# Data set on crystals of three elements: density of states near the Fermi level and volume per atom

Listed below are 12 crystals of three elements and their density of states near the Fermi level and volume per atom, each computed in VASP with PBE.

| crystal | structure | DOS within 0.2 eV of the Fermi level (states/eV per atom) | volume per atom (Å³) |
|---|---|---|---|
| Lu6InAu | Pm-3 | 1.121 | 25.95 |
| Hf4CN2 | I-4m2 | 0.576 | 13.65 |
| NiPdSi4 | P4/mmm | 0.333 | 14.89 |
| LaSn2Pb | P4/mmm | 0.651 | 28.91 |
| Zr2InS3 | P-3m1 | 0.490 | 22.12 |
| InAgSe2 | P4/mmm | 0.419 | 23.02 |
| TiCr2Si6 | C222 | 0.575 | 12.66 |
| Sc2TlBi3 | P-6m2 | 0.678 | 31.15 |
| RuCS | Pmn2_1 | 0.217 | 11.89 |
| Ti4AlN5 | R-3m | 0.322 | 9.40 |
| ZrHfMo4 | F-43m | 0.548 | 18.22 |
| MgFePd | Imma | 0.622 | 15.85 |

The smallest volume per atom was calculated for Ti4AlN5, 9.40 Å³, whereas Sc2TlBi3 reaches the largest volume per atom in the set, 31.15 Å³. A broad positive relation between volume per atom and density of states near the Fermi level is observed: a larger volume per atom mostly goes with a higher density of states near the Fermi level.

Compare InAgSe2 and Hf4CN2: the volume per atom is larger for InAgSe2 (23.02 Å³ against 13.65 Å³), whereas the density of states near the Fermi level of InAgSe2 is lower (0.419 states/eV per atom against 0.576 states/eV per atom). This does not follow the tendency. NiPdSi4 and TiCr2Si6 likewise depart from the tendency. The volume per atom of NiPdSi4 is larger (14.89 Å³ versus 12.66 Å³), but its density of states near the Fermi level of 0.333 states/eV per atom is lower than the 0.575 states/eV per atom obtained for TiCr2Si6. The 3 crystals that contain indium have a mean volume per atom of 23.70 Å³, against 17.40 Å³ for the rest.